# Table of density of states near the Fermi level and maximum shift of a host atom for oxygen interstitials in crystals that contain phosphorus

Using VASP with PBEsol, we calculated the density of states near the Fermi level and maximum shift of a host atom of 9 oxygen interstitials in crystals that contain phosphorus. The table summarises these values.

```json
[
  {"crystal": "BaPtP", "crystal structure": "P2_13", "defect": "O interstitial, cell of 25 atoms", "DOS within 0.4 eV of the Fermi level (states/eV per atom)": 0.37, "max. shift of a host atom (Å)": 0.119},
  {"crystal": "MoP", "crystal structure": "WC type", "defect": "O interstitial, +1.2% biaxial strain in the (0001) plane, cell of 37 atoms", "DOS within 0.4 eV of the Fermi level (states/eV per atom)": 0.40, "max. shift of a host atom (Å)": 0.129},
  {"crystal": "AlGa2PN2", "crystal structure": "P3m1", "defect": "O interstitial, cell of 37 atoms", "DOS within 0.4 eV of the Fermi level (states/eV per atom)": 0.09, "max. shift of a host atom (Å)": 0.520},
  {"crystal": "InPt5P", "crystal structure": "P4/mmm", "defect": "O interstitial, cell of 29 atoms", "DOS within 0.4 eV of the Fermi level (states/eV per atom)": 0.32, "max. shift of a host atom (Å)": 0.535},
  {"crystal": "TaNbMoP3", "crystal structure": "P3m1", "defect": "O interstitial, +1% biaxial strain in the (0001) plane, cell of 25 atoms", "DOS within 0.4 eV of the Fermi level (states/eV per atom)": 0.38, "max. shift of a host atom (Å)": 0.656},
  {"crystal": "SnP", "crystal structure": "rock salt", "defect": "O interstitial, cell of 33 atoms", "DOS within 0.4 eV of the Fermi level (states/eV per atom)": 0.34, "max. shift of a host atom (Å)": 0.670},
  {"crystal": "HfRuP", "crystal structure": "P-62m", "defect": "O interstitial, cell of 28 atoms", "DOS within 0.4 eV of the Fermi level (states/eV per atom)": 0.44, "max. shift of a host atom (Å)": 0.684},
  {"crystal": "Al2PN", "crystal structure": "R-3m", "defect": "O interstitial, cell of 29 atoms", "DOS within 0.4 eV of the Fermi level (states/eV per atom)": 0.17, "max. shift of a host atom (Å)": 0.707},
  {"crystal": "In4AsP3", "crystal structure": "R-3m", "defect": "O interstitial, cell of 33 atoms", "DOS within 0.4 eV of the Fermi level (states/eV per atom)": 0.37, "max. shift of a host atom (Å)": 0.852}
]
```

The O interstitial in In4AsP3 has the largest maximum shift of a host atom of the table, 0.852 Å. At the other end is the O interstitial in BaPtP, with 0.119 Å. If we compare the maximum shift of a host atom with the density of states near the Fermi level, no consistent pattern appears for these crystals.